Density, mean nearest-neighbour distance, maximum atomic spin moment and formation energy for a set of crystals of space group P4/mmm

The density, mean nearest-neighbour distance, maximum atomic spin moment and formation energy of 8 crystals of space group P4/mmm are given in the table below. None of these values is measured: each was calculated with PBEsol in GPAW.

| crystal | density (g/cm³) | mean nearest-neighbour distance (Å) | max. spin moment of an atom (μB) | formation energy (eV/atom) |
|---|---|---|---|---|
| Co6WMo | 11.73 | 2.5070 | 0.216 | −0.070 |
| TiAg2Au | 11.38 | 2.8013 | 0.602 | −0.011 |
| MnCo | 9.16 | 2.4364 | 1.473 | −0.036 |
| MnCo7 | 9.32 | 2.4499 | 1.713 | 0.061 |
| Co2NiRh | 10.13 | 2.4842 | 1.737 | 0.071 |
| ZrCrN2 | 6.78 | 2.1740 | 2.551 | −1.164 |
| Sr2HfMnO6 | 6.68 | 2.0931 | 2.654 | −2.804 |
| MnZnTe2 | 6.95 | 2.8121 | 3.811 | −0.054 |

In most cases a larger maximum atomic spin moment goes with a lower density. Co2NiRh and MnCo are a case where the tendency fails, since Co2NiRh has the larger maximum atomic spin moment (1.737 μB compared with 1.473 μB) but a density that is higher (10.13 g/cm³ compared with 9.16 g/cm³). Taking the 4 crystals that contain cobalt on their own gives a mean density of 10.09 g/cm³, while the rest of the table averages 7.95 g/cm³. Looking at the density, the two ends of the range are Co6WMo at 11.73 g/cm³ and Sr2HfMnO6 at 6.68 g/cm³.